Crystals that contain selenium and their formation energy and minimum optical phonon frequency

The table we put together listed the formation energy and minimum optical phonon frequency of 10 crystals that contain selenium, all calculated with PET-OMAD-S in UPET.

| crystal | structure | formation energy (eV/atom) | min. optical phonon at Γ (cm⁻¹) |
|---|---|---|---|
| RbInSe2 | R-3m | -0.83 | 64.0 |
| Al2Cu2Se3S | C2 | -0.65 | 58.2 |
| Mg2TeSe | I-42d | -1.01 | 51.0 |
| NaBSe2 | P3m1 | -0.13 | 50.4 |
| GeSeS | I2_12_12_1 | -0.28 | 47.2 |
| Pb4Te2SeS | C2/m | -0.45 | 41.2 |
| Cd6TeSe3S2 | C2 | -0.55 | 39.8 |
| Cd4TeSeS2 | Pm | -0.52 | 25.9 |
| MgHgTeSe | Pmm2 | -0.57 | 23.1 |
| LiTaSe3 | R-3c | -0.71 | -183.6 |

For minimum optical phonon frequency, the range ran from -183.6 cm⁻¹ for LiTaSe3 up to 64.0 cm⁻¹ for RbInSe2. Knowing the minimum optical phonon frequency of a crystal in this set told us little about its formation energy. Mg2TeSe had a minimum optical phonon frequency of 51.0 cm⁻¹ and NaBSe2 one of 50.4 cm⁻¹, nearly equal, yet the formation energy of Mg2TeSe was -1.01 eV/atom and that of NaBSe2 was -0.13 eV/atom.

As we went through the phonon table, we read each negative frequency as an imaginary one. That pointed to a structure that was not stable in this form.